Using VASP 6.6.1 with PBE, we obtained the minimum direct gap and shear modulus of 13 crystals of space group Fm-3m, listed below. We list the mean atomic mass for reference. It follows from the formula.

| crystal | minimum direct gap (eV) | mean atomic mass (u) | shear modulus (GPa) |
|---|---|---|---|
| Cs2SnI6 | 0.3 | 127.33 | 3.43 |
| Cs2PtI6 | 0.7 | 135.81 | 3.75 |
| Rb2SnBr6 | 1.3 | 85.45 | 4.68 |
| Cs2NaLaCl6 | 4.7 | 64.04 | 8.45 |
| Cs2CaZnBr6 | 2.5 | 85.07 | 10.53 |
| Cs2NaBiF6 | 5.2 | 61.18 | 15.61 |
| K2NaYF6 | 6.3 | 30.41 | 18.42 |
| Ca2FeH6 | 1.4 | 15.78 | 44.20 |
| Ba2LaSbO6 | 3.8 | 63.13 | 53.00 |
| Ba2MgTeO6 | 1.8 | 52.26 | 70.50 |
| KLaSn2O6 | 1.1 | 51.14 | 85.37 |
| BaSrZr2O6 | 3.2 | 50.34 | 91.49 |
| Sr2HfGeO6 | 4.2 | 52.24 | 100.82 |

The shear modulus is highest for Sr2HfGeO6 (100.82 GPa) and lowest for Cs2SnI6 (3.43 GPa). The mean atomic mass and the shear modulus broadly move in opposite directions: where the mean atomic mass is higher, the shear modulus is mostly lower. For Sr2HfGeO6 and Ca2FeH6 the pattern is reversed: Sr2HfGeO6 leads in mean atomic mass (52.24 u against 15.78 u), yet its shear modulus is higher (100.82 GPa against 44.20 GPa). The 5 crystals that contain oxygen have a mean shear modulus of 80.24 GPa, compared with 13.63 GPa for the rest. Cs2NaLaCl6 and Ba2LaSbO6 are close in mean atomic mass (64.04 u, 63.13 u) yet far apart in shear modulus (8.45 GPa, 53.00 GPa).